**Calculated mean nearest-neighbour distance, formation energy and band gap of crystals of space group P6_3/mmc**

Calculated values (BEEF-vdW, VASP 6.6.1) of the mean nearest-neighbour distance, formation energy and band gap for 7 crystals of space group P6_3/mmc follow. The mean atomic mass column follows directly from each formula.

| crystal | mean nearest-neighbour distance (Å) | formation energy (eV/atom) | mean atomic mass (u) | band gap (eV) |
|---|---|---|---|---|
| YCuO2 | 1.965 | -2.49 | 46 | 2.69 |
| YAgO2 | 2.151 | -2.38 | 57 | 2.51 |
| NaBeP | 2.438 | -0.48 | 21 | 1.60 |
| NaBeAs | 2.532 | -0.38 | 36 | 1.43 |
| NaBeSb | 2.730 | -0.15 | 51 | 1.02 |
| NiSi | 2.263 | 0.03 | 43 | 0.00 |
| NaBeBi | 2.807 | 0.05 | 80 | 0.70 |

Where the formation energy is higher, the mean nearest-neighbour distance is mostly larger too. The tendency fails for NiSi and NaBeAs. Although NiSi has the higher formation energy (0.03 eV/atom against -0.38 eV/atom), its mean nearest-neighbour distance is smaller (2.263 Å against 2.532 Å). Of all entries, NaBeBi has the largest mean nearest-neighbour distance, at 2.807 Å, and YCuO2 the smallest, at 1.965 Å. Replacing one element by the next one down its group raises the mean nearest-neighbour distance each time: NaBeP 2.438 Å, NaBeAs 2.532 Å, NaBeSb 2.730 Å, NaBeBi 2.807 Å.